### Computed formation energy, minimum optical phonon frequency, shear modulus and Debye temperature for crystals that contain copper

This brief records the formation energy, minimum optical phonon frequency, shear modulus and Debye temperature calculated for 8 crystals that contain copper. All values came from MACE-MPA-0+D3(BJ) calculations run in MACE 0.3.16.

| crystal | structure | formation energy (eV/atom) | min. optical phonon at Γ (cm⁻¹) | shear modulus (GPa) | elastic Debye temperature (K) |
|---|---|---|---|---|---|
| AlGaCu2O4 | C2/m | -1.84 | 105.97 | 63 | 509.2 |
| LaAlCu2O4 | C2/m | -2.14 | 76.43 | 36 | 359.1 |
| AlGaCu2O4 | P-3m1 | -1.85 | 60.37 | 65 | 516.9 |
| GaIn3Cu4O8 | C2/m | -1.31 | 57.42 | 36 | 341.6 |
| MgCu2GeTe4 | I-4 | -0.19 | 45.57 | 13 | 168.8 |
| AlCd2CuTe4 | I-42m | -0.29 | 37.89 | 15 | 173.0 |
| TlCu7O4 | P2/m | -0.41 | 36.58 | 11 | 177.1 |
| Al2CuAgSe4 | I-4 | -0.58 | 32.98 | 18 | 228.4 |

Crystals with a higher Debye temperature mostly had a higher shear modulus as well. TlCu7O4 and MgCu2GeTe4 went against this tendency. TlCu7O4 had the higher Debye temperature (177.1 K against 168.8 K), yet its shear modulus (11 GPa) was lower than that of MgCu2GeTe4 (13 GPa).

Across the table, the shear modulus ranged from 11 GPa for TlCu7O4 to 65 GPa for AlGaCu2O4 (P-3m1). The mean shear modulus was 55 GPa for the 3 crystals that contain gallium and 19 GPa for all other entries.